For 12 crystals that contain iron we calculated the mean nearest-neighbour distance and density with PET-OMat-S in UPET, and the results are gathered in the table below. The mean atomic mass in the table was not calculated but simply worked out from each formula.

| crystal | structure | mean nearest-neighbour distance (Å) | mean atomic mass (u) | density (g/cm³) |
|---|---|---|---|---|
| FeAg3 | Cu3Au type | 2.871 | 95 | 9.418 |
| MnFeNiPt | P4mm | 2.560 | 91 | 11.518 |
| Sr2CrFeSe6 | Fm-3m | 2.671 | 76 | 5.207 |
| MnFeNi5Pt | Amm2 | 2.501 | 75 | 10.483 |
| TiFe6Ge6 | P6/mmm | 2.506 | 63 | 7.771 |
| Fe4CoNi3 | I4/mmm | 2.507 | 57 | 8.475 |
| MnFe | Cmme | 2.422 | 55 | 8.156 |
| LuFeNiB2C | I-4m2 | 1.853 | 54 | 8.379 |
| FeCo3Si4 | R3 | 2.297 | 43 | 6.578 |
| MnFeCo2B2 | Fmm2 | 2.126 | 42 | 7.876 |
| AlFe2Si | Heusler | 2.427 | 42 | 6.294 |
| Sc3FeC4 | Immm | 1.874 | 30 | 4.426 |

On the whole, the mean nearest-neighbour distance follows the mean atomic mass: where the mean atomic mass is higher, the mean nearest-neighbour distance tends to be larger too. LuFeNiB2C and AlFe2Si break the pattern: LuFeNiB2C has the higher mean atomic mass of the two (54 u versus 42 u), and still its mean nearest-neighbour distance (1.853 Å) is smaller than that of AlFe2Si (2.427 Å). The same happens with MnFeNi5Pt and Fe4CoNi3: although the mean atomic mass of MnFeNi5Pt is higher (75 u compared with 57 u), the mean nearest-neighbour distance of MnFeNi5Pt is smaller, at 2.501 Å against 2.507 Å for Fe4CoNi3. Looking at the mean nearest-neighbour distance, the values span from 1.853 Å for LuFeNiB2C to 2.871 Å for FeAg3.